Ran 9 crystals that contain platinum in GPAW with LDA. The table lists the resulting density of states near the Fermi level, density and volume per atom. Mean atomic mass here is a formula value, not an output of the runs.

| crystal | structure | DOS within 0.2 eV of the Fermi level (states/eV per atom) | density (g/cm³) | volume per atom (Å³) | mean atomic mass (u) |
|---|---|---|---|---|---|
| FePt3 | Cu3Au type | 1.259 | 19.1 | 13.97 | 160 |
| ZnPt | P4/mmm | 0.209 | 16.0 | 13.52 | 130 |
| PtRu3 | Cu3Au type | 0.960 | 15.4 | 13.42 | 125 |
| PtRh2Mo | Pmm2 | 1.016 | 14.8 | 13.97 | 124 |
| PtSn | CsCl type | 0.486 | 14.5 | 17.91 | 157 |
| PtBi2 | P31m | 0.391 | 13.7 | 24.82 | 204 |
| CeInPt | P-62m | 1.546 | 11.7 | 21.31 | 150 |
| ZrPtSe4 | P-3m1 | 0.189 | 7.8 | 21.40 | 100 |
| Al4CoPt | P4/mmm | 0.470 | 6.4 | 15.64 | 60 |

Crystals with a larger volume per atom mostly have a lower density. Not without exceptions. PtBi2 and Al4CoPt go against this. Volume per atom: 24.82 Å³ for PtBi2, 15.64 Å³ for Al4CoPt. Density: 13.7 g/cm³ for PtBi2, 6.4 g/cm³ for Al4CoPt. So PtBi2 has the larger volume per atom but the higher density. Mean atomic mass: 204 u for PtBi2, 60 u for Al4CoPt. Density is mean atomic mass over volume per atom. So PtBi2 is denser than Al4CoPt, although its volume per atom is larger. For density, FePt3 is at the top with 19.1 g/cm³ and Al4CoPt at the bottom with 6.4 g/cm³.